The table below lists the mean nearest-neighbour distance and work function of 10 films with (101) faces, as calculated with r2SCAN in the unnamed code.

| crystal | crystal structure | film | mean nearest-neighbour distance (Å) | work function (eV) |
|---|---|---|---|---|
| W2B(101) | I4/mcm | 5.4 Å | 2.29 | 4.235 |
| NiRuSi4(101) | P4/mmm | 12.7 Å | 2.31 | 5.131 |
| Ni4Mo(101) | I4/m | 11.9 Å | 2.44 | 4.747 |
| V4W3(101) | I4/mmm | 9.1 Å | 2.54 | 3.984 |
| CoSn2(101) | – | 8 Å, Sn at the surface | 2.58 | 4.366 |
| Mg2Pt(101) | I4/mcm | 18.9 Å | 2.67 | 3.882 |
| Ti5AlSb2(101) | I4/mcm | 4.6 Å | 2.69 | 3.997 |
| Th3Ge2(101) | P4/mbm | 3.6 Å | 2.91 | 3.502 |
| Th4AlAu(101) | – | 9 Å, Au at the surface | 3.02 | 3.194 |
| Th4ZnAg(101) | – | 9 Å, Zn at the surface | 3.05 | 3.241 |

In most cases, the crystals whose mean nearest-neighbour distance is larger are those whose work function is smaller. One exception is Ni4Mo(101). Its mean nearest-neighbour distance of 2.44 Å exceeds the 2.29 Å of W2B(101), while its work function, at 4.747 eV, is larger than that of W2B(101), at 4.235 eV. For the 3 crystals that contain thorium, the mean work function amounts to 3.312 eV, compared with 4.335 eV for the remainder of the table.